The values in the table below are the band gaps of 7 crystals that contain germanium, calculated with LDA (VWN) using FLEUR. Before these calculations, the structures were relaxed with rev-vdW-DF2. The mean atomic mass follows from the formula of each crystal and is not one of the calculated results. Calculations with LDA (VWN) usually underestimate band gaps compared with measurements.

```
crystal      structure  mean atomic mass (u)  band gap (eV)
Lu2Ge2Te5        P-3m1                125.91          0.859
Ge8Se7S             Pm                 72.87          0.626
Ge2Sn2TeSe3         Pm                 93.40          0.503
GeSnSe2         Pmn2_1                 87.32          0.393
InGeSbTe4          R3m                117.09          0.000
Al2Ge2Te5        P-3m1                 93.02          0.000
GaGe2BiTe5         R3m                118.00          0.000
```

Sorting the table by band gap does not bring the mean atomic mass into any recognisable order. The mean band gap is 0.507 eV for the 3 crystals that contain selenium and 0.215 eV for all the others.